The mean nearest-neighbour distance and work function of 10 films with (100) faces are listed in the table below. All values were calculated at the LDA level with VASP.

```
crystal       crystal structure                    film  mean nearest-neighbour distance (Å)  work function (eV)
TiTaSi4(100)               Pmma                   3.6 Å                               2.4417               4.630
NaAlSi(100)              P4/nmm                   6.1 Å                               2.6759               3.964
Al5In2(100)                C2/m                   8.9 Å                               2.8058               4.286
NbWO4(100)                 Cmmm                  10.4 Å                               1.9491               4.794
InPt2As(100)             Pmn2_1                   5.5 Å                               2.5083               4.983
NiRu(100)                     –  8 Å, Ni at the surface                               2.5037               5.360
MgSn(100)                  Pmmn                   8.9 Å                               2.9187               4.082
AlNi2Bi(100)             Pmn2_1                   7.9 Å                               2.4321               4.599
Pd4S(100)               P-42_1c                   5.1 Å                               2.2591               5.391
SiPbO4(100)              Pmn2_1                   4.5 Å                               1.8186               7.488
```

On the whole, crystals with a larger work function are found to have a smaller mean nearest-neighbour distance. Contrary to this tendency, InPt2As(100) has a larger work function than AlNi2Bi(100) (4.983 eV against 4.599 eV), while its mean nearest-neighbour distance is larger (2.5083 Å against 2.4321 Å). Among the crystals considered, SiPbO4(100) has the largest work function, at 7.488 eV, while the smallest work function, 3.964 eV, is obtained for NaAlSi(100). The 3 crystals that contain aluminium have a mean work function of 4.283 eV, compared with 5.247 eV for the others.